The table below lists the density of states near the Fermi level, mean nearest-neighbour distance and formation energy of 8 crystals that contain ruthenium. All values were calculated with mBEEF in VASP 6.6.1.

```
crystal   structure  DOS within 0.2 eV of the Fermi level (states/eV per atom)  mean nearest-neighbour distance (Å)  formation energy (eV/atom)
IrRuO4         Cmmm                                                       0.44                               1.9453                       -1.04
Al4Ni3Ru     P4/mmm                                                       0.33                               2.4873                       -0.82
Ta2AlRu3     P4/mmm                                                       0.75                               2.6561                       -0.64
Ti3Ru          Cmcm                                                       0.91                               2.6335                       -0.40
Al5Ru          Pmmm                                                       0.36                               2.5902                       -0.31
RuB2       P6_3/mmc                                                       0.40                               1.9424                       -0.23
TaCo2Ru      P4/mmm                                                       0.81                               2.5971                       -0.18
NbCo2Ru      P4/mmm                                                       0.82                               2.5979                       -0.12
```

- In general, the mean nearest-neighbour distance rises with the density of states near the Fermi level, though not in every case.
- The tendency does not hold for IrRuO4 and Al5Ru. Of the two, IrRuO4 has the higher density of states near the Fermi level, at 0.44 states/eV per atom compared with 0.36 states/eV per atom. Its mean nearest-neighbour distance, however, is smaller: 1.9453 Å compared with 2.5902 Å.
- The density of states near the Fermi level ranges from 0.33 states/eV per atom for Al4Ni3Ru to 0.91 states/eV per atom for Ti3Ru.